## Results for crystals of four elements: minimum direct gaps

For 11 crystals of four elements, the table shows minimum direct gaps. These are results of HSE06@PBE calculations run in GPAW. Crystal structures were relaxed with PBE before these calculations. Mean atomic mass is taken from the formula rather than calculated.

| crystal | minimum direct gap (eV) | mean atomic mass (u) |
|---|---|---|
| SrSnB2O6 (R-3) | 5.856 | 32.4 |
| Ba3SrNb2O9 (P6_3/mmc) | 5.249 | 55.3 |
| RbLiTa2O6 (Amm2) | 4.669 | 55.0 |
| Li2TaNbO6 (P4/mmm) | 3.886 | 38.4 |
| K2SnPbCl6 (P4/mmm) | 1.920 | 61.7 |
| Zn3PbTe2Se2 (Pm) | 1.677 | 102.1 |
| CsZr2InO6 (P4/mmm) | 1.593 | 52.6 |
| Mg2Zn3Hg3S8 (P3m1) | 1.278 | 68.9 |
| Ge3TeSeS (P3m1) | 0.926 | 76.1 |
| In2Sb2Te5Se (Cm) | 0.856 | 119.0 |
| Zn2HgTe2Se (I-4m2) | 0.834 | 110.9 |

At the top of the range in minimum direct gap stands SrSnB2O6, with 5.856 eV. At the bottom stands Zn2HgTe2Se, with 0.834 eV. As a rule, though with exceptions, a crystal with a higher mean atomic mass here has a smaller minimum direct gap. Ba3SrNb2O9 and Li2TaNbO6 are an exception. The mean atomic mass of Ba3SrNb2O9, 55.3 u, exceeds that of Li2TaNbO6, 38.4 u, yet the minimum direct gap of Ba3SrNb2O9 is larger: 5.249 eV against 3.886 eV.